**Crystals that contain sulfur: calculated mean nearest-neighbour distance and density**

For 21 crystals that contain sulfur, the mean nearest-neighbour distance and density were calculated with r2SCAN+D3(BJ) using VASP 6.6.1, and the results are collected in the following table. The column for the mean atomic mass requires no calculation, as its values are determined by the chemical formula alone.

| crystal | mean atomic mass (u) | mean nearest-neighbour distance (Å) | density (g/cm³) |
|---|---|---|---|
| GaAuSeS (Cm) | 94 | 2.38 | 7.027 |
| GeS2 (P3_121) | 46 | 2.23 | 3.348 |
| NbReMo2S8 (Pmm2) | 61 | 2.40 | 5.623 |
| Re2Mo2Te5S3 (Pm) | 108 | 2.52 | 7.857 |
| LiSbS2 (C2/c) | 48 | 2.54 | 3.913 |
| YTaSe5S (Pm) | 87 | 2.50 | 6.221 |
| W2Se3S (P-3m1) | 106 | 2.49 | 8.868 |
| Re2Mo2SeS7 (P3m1) | 72 | 2.40 | 6.663 |
| ZrHf2Te5S (Cm) | 124 | 2.76 | 6.936 |
| HfSn3S8 (P-4m2) | 66 | 2.46 | 4.879 |
| W2Se3S (Pmn2_1) | 106 | 2.47 | 8.852 |
| SnSeS (Cm) | 77 | 2.61 | 5.142 |
| WMo3SeS7 (Cm) | 65 | 2.41 | 5.887 |
| HfSeS (P3m1) | 97 | 2.59 | 6.785 |
| NbW2MoS8 (Pmm2) | 68 | 2.41 | 6.186 |
| La2Te2S (R-3m) | 113 | 3.10 | 5.299 |
| ZrSn3S8 (C2/m) | 59 | 2.56 | 4.228 |
| Zr2HfSnS8 (Cm) | 61 | 2.54 | 4.476 |
| VS2 (P6_3/mmc) | 38 | 2.35 | 3.654 |
| ReW3Se3S5 (P3m1) | 95 | 2.43 | 8.358 |
| NbSnS4 (P3m1) | 57 | 2.52 | 4.420 |

The two ends of the range in density are marked by W2Se3S (P-3m1), with 8.868 g/cm³, and by GeS2, with 3.348 g/cm³. In these crystals, a higher density generally goes along with a higher mean atomic mass. A counterexample is provided by GaAuSeS, whose density of 7.027 g/cm³ is higher than the 5.299 g/cm³ of La2Te2S, while its mean atomic mass of 94 u is lower than that of La2Te2S, which is 113 u. The heavier atoms of La2Te2S would by themselves make it denser than GaAuSeS. They are, however, spread over more room (35.4 Å³ per atom against 22.3 Å³), and this more than compensates, so that La2Te2S ends up with the lower density. Separating the table into the 5 crystals that contain tungsten and the rest gives mean values of the density of 7.630 g/cm³ and 5.404 g/cm³ respectively.